The table below lists the volume per atom and band gap of 12 crystals that contain selenium. All values were calculated with PBEsol in Quantum ESPRESSO 7.5.

\begin{tabular}{lrr}
\hline
crystal & volume per atom (Å³) & band gap (eV) \\
\hline
ZnBe3Se2S2 (R3m) & 16.8 & 1.601 \\
TaCu3Se3S (R3m) & 21.3 & 1.573 \\
Ca6SeSO4 (P-3m1) & 16.5 & 0.993 \\
Zn4TeSe3 (P-43m) & 23.7 & 0.988 \\
CdHgSnSe2S2 (C2) & 26.9 & 0.745 \\
CaSc2Te2Se2 (P2/m) & 27.5 & 0.328 \\
GaInSe3 (P6\_3/mmc) & 24.5 & 0.000 \\
ZrTaTe2Se2 (P2/m) & 25.0 & 0.000 \\
MnSe2 (Pa-3) & 16.2 & 0.000 \\
Sc2SeN (P4/mmm) & 15.5 & 0.000 \\
Cd2SeO (R-3m) & 17.4 & 0.000 \\
ScPb3Se4 (Pm-3m) & 26.5 & 0.000 \\
\hline
\end{tabular}

In this table there is no clear relation between the volume per atom and the band gap. Of all the crystals listed, CaSc2Te2Se2 has the largest volume per atom, at 27.5 Å³. The smallest value belongs to Sc2SeN, at 15.5 Å³. Averaged over the 3 crystals that contain tellurium, the volume per atom is 25.4 Å³. For the remaining crystals the mean is 20.2 Å³. With volumes per atom of 16.5 Å³ and 16.2 Å³, Ca6SeSO4 and MnSe2 are hardly different in this respect. Their band gaps, 0.993 eV and 0.000 eV, are clearly apart.